The table below lists the mean nearest-neighbour distance and surface energy of 16 films that contain gallium, calculated with PET-OMat-S in UPET 0.3.1.

| crystal | crystal structure | film | mean nearest-neighbour distance (Å) | surface energy (J/m²) |
|---|---|---|---|---|
| Ti2AlGa(110) | P4/mmm | 6.0 Å | 2.776 | 1.5 |
| TiGa3(100) | I4/mmm | 5.7 Å | 2.693 | 1.3 |
| GaAlSb2(11-20) | P3m1 | 8.8 Å | 2.671 | 0.4 |
| GaIn2As2P(100) | I-4m2 | 6.3 Å | 2.546 | 0.5 |
| GaInAs2(11-20) | R3m | 8.4 Å | 2.525 | 0.4 |
| Ga3In2As3P2(010) | Imm2 | 6.1 Å | 2.491 | 0.6 |
| AlGa4SbAs4(100) | Imm2 | 4.1 Å | 2.450 | 0.4 |
| AlGaIn2P4(11-20) | P3m1 | 8.1 Å | 2.420 | 0.5 |
| AlGa2In2P5(010) | Imm2 | 7.9 Å | 2.408 | 0.7 |
| Ga3Fe(100) | P4_2/mnm | 12.4 Å | 2.400 | 1.5 |
| Ga4InP5(11-20) | R3m | 7.8 Å | 2.378 | 0.7 |
| AgGaS2(110) | I-42d | 10.0 Å | 2.328 | 0.3 |
| GaInAsN(11-20) | R3m | 7.2 Å | 2.183 | 0.0 |
| GaBP2(11-20) | R3m | 3.5 Å | 1.987 | 0.5 |
| Ga2PN(11-20) | P3m1 | 3.6 Å | 1.961 | 0.2 |
| Al2GaInN4(100) | I-4 | 9.1 Å | 1.880 | 2.4 |

The surface energy and the mean nearest-neighbour distance do not appear to be related in any systematic way here. At the two ends of the range in mean nearest-neighbour distance are Al2GaInN4(100), with 1.880 Å, and Ti2AlGa(110), with 2.776 Å.